### Crystals of space group C2/m that contain tellurium: formation energy and volume per atom

The values in the table are not measured but calculated: formation energy and volume per atom for 13 crystals of space group C2/m that contain tellurium, obtained with PBE+D3(BJ) in GPAW. The mean atomic mass in the table is simply derived from the formula of each crystal.

```json
[
  {"crystal": "AsPTe3", "formation energy (eV/atom)": 0.04, "mean atomic mass (u)": 97.7, "volume per atom (Å³)": 26.025},
  {"crystal": "As2Te2Se", "formation energy (eV/atom)": 0.00, "mean atomic mass (u)": 96.8, "volume per atom (Å³)": 25.461},
  {"crystal": "As2Te3", "formation energy (eV/atom)": -0.01, "mean atomic mass (u)": 106.5, "volume per atom (Å³)": 27.210},
  {"crystal": "Sb2Te2Se", "formation energy (eV/atom)": -0.12, "mean atomic mass (u)": 115.5, "volume per atom (Å³)": 28.823},
  {"crystal": "PtSn3Te8", "formation energy (eV/atom)": -0.21, "mean atomic mass (u)": 131.0, "volume per atom (Å³)": 28.288},
  {"crystal": "Bi2Sb2Te3Se3", "formation energy (eV/atom)": -0.25, "mean atomic mass (u)": 128.1, "volume per atom (Å³)": 29.693},
  {"crystal": "BiSbTeSe2", "formation energy (eV/atom)": -0.25, "mean atomic mass (u)": 123.3, "volume per atom (Å³)": 28.845},
  {"crystal": "Bi4Te4SeS", "formation energy (eV/atom)": -0.31, "mean atomic mass (u)": 145.7, "volume per atom (Å³)": 31.033},
  {"crystal": "Bi4Te2Se3S", "formation energy (eV/atom)": -0.36, "mean atomic mass (u)": 136.0, "volume per atom (Å³)": 29.444},
  {"crystal": "TaTe2", "formation energy (eV/atom)": -0.38, "mean atomic mass (u)": 145.4, "volume per atom (Å³)": 25.023},
  {"crystal": "As4TeSeO4", "formation energy (eV/atom)": -0.52, "mean atomic mass (u)": 57.0, "volume per atom (Å³)": 16.397},
  {"crystal": "P4TeSeO4", "formation energy (eV/atom)": -0.58, "mean atomic mass (u)": 39.4, "volume per atom (Å³)": 19.312},
  {"crystal": "Sb4TeSeO4", "formation energy (eV/atom)": -0.87, "mean atomic mass (u)": 75.8, "volume per atom (Å³)": 17.555}
]
```

Looking down the volume per atom column, the largest value belongs to Bi4Te4SeS (31.033 Å³) and the smallest to As4TeSeO4 (16.397 Å³). As a rule, the volume per atom and the mean atomic mass rise together here, although the rule need not hold for every pair. Not every pair follows this. Although Sb2Te2Se has a larger volume per atom than TaTe2 (28.823 Å³ against 25.023 Å³), its mean atomic mass is lower (115.5 u against 145.4 u). When one element is replaced by the one below it, the volume per atom does not always change the same way (P4TeSeO4 19.312 Å³, As4TeSeO4 16.397 Å³, Sb4TeSeO4 17.555 Å³).